Crystals that contain strontium: band gaps

For 11 crystals that contain strontium I give here the band gaps. The values come from my own calculations with PW91, run in FLEUR MaX-R8.1. Before these calculations I relaxed the crystal structures with a different method, PBE. The mean atomic mass in the table is not a result of the calculations. It follows directly from the formula.

| crystal | band gap (eV) | mean atomic mass (u) |
|---|---|---|
| SrF2 (fluorite) | 6.8 | 42 |
| SrZrO3 (cubic perovskite) | 3.3 | 45 |
| Sr2ZrNbO6 (P4/mmm) | 0.0 | 46 |
| SrMoO3 (cubic perovskite) | 0.0 | 46 |
| SrRuO3 (cubic perovskite) | 0.0 | 47 |
| Sr2TiPbO6 (P4/mmm) | 0.2 | 53 |
| Sr2NCl (R-3m) | 1.9 | 56 |
| Sr2ZrPbO6 (P4/mmm) | 1.6 | 57 |
| SrLi4Te2Br2 (P4/mmm) | 2.3 | 59 |
| Sr2HfPbO6 (P4/mmm) | 0.6 | 66 |
| SrAg4Bi2 (R-3m) | 0.0 | 134 |

Knowing the band gap of a crystal in this table tells little about its mean atomic mass.